# The surface energy, band gap, mean nearest-neighbour distance and ionisation energy of films with (100) faces that contain antimony

What follows is a table of 15 films with (100) faces that contain antimony together with their surface energy, band gap, mean nearest-neighbour distance and ionisation energy. The values are not measured but calculated, using PBEsol as implemented in the unnamed plane-wave code.

```
crystal           crystal structure    film  surface energy (J/m²)  band gap (eV)  mean nearest-neighbour distance (Å)  ionisation energy (eV)
Li3SbO4(100)                 I4/mmm   8.3 Å                  0.618          2.081                               1.9766                   6.012
MgSb2O6(100)               P4_2/mnm   9.4 Å                  1.296          1.759                               1.9662                   8.191
Mg2SbN3(100)                 Cmc2_1  10.3 Å                  1.325          1.509                               1.9975                   4.953
Ga5SbAs2P2(100)                Imm2   4.0 Å                  0.566          0.817                               2.3618                   4.660
Al4GaSb5(100)                  Imm2   8.7 Å                  0.612          0.632                               2.6486                   4.817
Sr2MgSb2(100)                Cmc2_1   9.5 Å                  0.801          0.625                               2.9704                   3.708
In3SbAsP(100)                  Imm2   8.7 Å                  0.510          0.622                               2.6126                   4.699
BaSrCa2Sb2O(100)               I4mm   9.6 Å                  0.862          0.391                               2.7165                   2.571
AgSbS(100)                     Pnma   6.2 Å                  0.281          0.379                               2.4309                   4.792
Al3Ga2Sb5(100)                   C2  14.5 Å                  0.828          0.375                               2.6657                   4.568
PbSbS2Br(100)                  C2/m   6.8 Å                  0.350          0.327                               2.6265                   5.082
K5Ba2Sb3(100)                I4/mmm  11.6 Å                  0.316          0.309                               3.4652                   2.547
ThSbTe(100)                  P4/nmm   8.8 Å                  0.822          0.284                               3.1143                   4.232
GaInSb2(100)                 Pmn2_1   6.7 Å                  0.500          0.260                               2.6913                   4.731
CuSbS2(100)                    Pnma   6.0 Å                  0.466          0.246                               2.3434                   5.008
```

The mean nearest-neighbour distance and the ionisation energy tend to run in opposite directions: where the mean nearest-neighbour distance is larger, the ionisation energy is mostly lower. Compare Al4GaSb5(100) and Ga5SbAs2P2(100). Although the mean nearest-neighbour distance of Al4GaSb5(100) is larger (2.6486 Å against 2.3618 Å), its ionisation energy (4.817 eV) is higher than the 4.660 eV of Ga5SbAs2P2(100). PbSbS2Br(100) and Mg2SbN3(100) form another such case. The mean nearest-neighbour distance of PbSbS2Br(100) (2.6265 Å) is larger than that of Mg2SbN3(100) (1.9975 Å), and still the ionisation energy of PbSbS2Br(100) is higher, at 5.082 eV compared with 4.953 eV. A similar mean nearest-neighbour distance does not imply a similar ionisation energy, as MgSb2O6(100) and Mg2SbN3(100) show: their mean nearest-neighbour distances of 1.9662 Å and 1.9975 Å nearly coincide, while their ionisation energies are 8.191 eV and 4.953 eV. The highest ionisation energy in the table belongs to MgSb2O6(100) and the lowest to K5Ba2Sb3(100), the two values being 8.191 eV and 2.547 eV.